We report the effective hole mass, effective electron mass and band gap of 6 crystals that contain potassium, calculated at the PBEsol level with PySCF 2.15.1. Mean atomic masses follow directly from the chemical formulae and were not computed.

| crystal | structure | hole mass (mₑ) | electron mass (mₑ) | band gap (eV) | mean atomic mass (u) |
|---|---|---|---|---|---|
| KLiH2Se2 | P-4m2 | 0.882 | 0.3 | 2.258 | 34 |
| KLaTi2O6 | Fm-3m | 1.167 | 0.5 | 1.670 | 37 |
| K6ICl5 | Cmmm | 1.408 | 0.4 | 4.471 | 45 |
| KAuS | Cmcm | 0.823 | 0.4 | 1.958 | 89 |
| K2PtI2Br2 | Cmmm | 1.647 | 0.5 | 0.939 | 98 |
| K2PtI4 | P4/mmm | 1.962 | 0.5 | 1.012 | 112 |

A larger effective electron mass mostly goes with a larger effective hole mass, though not in every case. An exception is KLaTi2O6, whose effective electron mass of 0.5 mₑ exceeds that of K6ICl5 (0.4 mₑ), yet whose effective hole mass (1.167 mₑ) is smaller than that of K6ICl5 (1.408 mₑ). The 3 crystals that contain iodine have a mean effective hole mass of 1.672 mₑ, the others 0.957 mₑ. Among all entries, K2PtI4 has the largest effective hole mass at 1.962 mₑ, while KAuS has the smallest at 0.823 mₑ.

As is common for PBEsol, the calculated band gaps are usually smaller than measured ones. No conclusion on whether these crystals can be made follows from the calculations, and some have never been made.